**Computed refractive index, mean nearest-neighbour distance and bulk modulus of crystals of space group Pmmm**

The table below holds calculated values of refractive index, mean nearest-neighbour distance and bulk modulus for 8 crystals of space group Pmmm. All of them come from PBEsol runs in VASP.

```
crystal    long-wavelength refractive index  mean nearest-neighbour distance (Å)  bulk modulus (GPa)
KMgHBr2                               1.844                                 2.53                29.5
KNaTaNbO6                             2.418                                 2.15               198.7
ZrHf2SnO8                             2.175                                 2.08               214.2
SiGe2SnO8                             2.065                                 1.88               232.4
TiSi2SnO8                             2.193                                 1.85               239.5
Si2GeSnO8                             1.998                                 1.83               243.8
Si3SnO8                               1.938                                 1.81               259.5
SiGeO4                                1.966                                 1.82               260.9
```

The table shows a tendency for the mean nearest-neighbour distance to decrease as the bulk modulus increases. SiGeO4 breaks the pattern relative to Si3SnO8. Its bulk modulus is higher (260.9 GPa against 259.5 GPa), and still its mean nearest-neighbour distance is larger (1.82 Å against 1.81 Å).

The mean bulk modulus is 247.2 GPa for the 5 crystals that contain silicon and 147.5 GPa for all others. The bulk modulus peaks at 260.9 GPa for SiGeO4 and bottoms out at 29.5 GPa for KMgHBr2.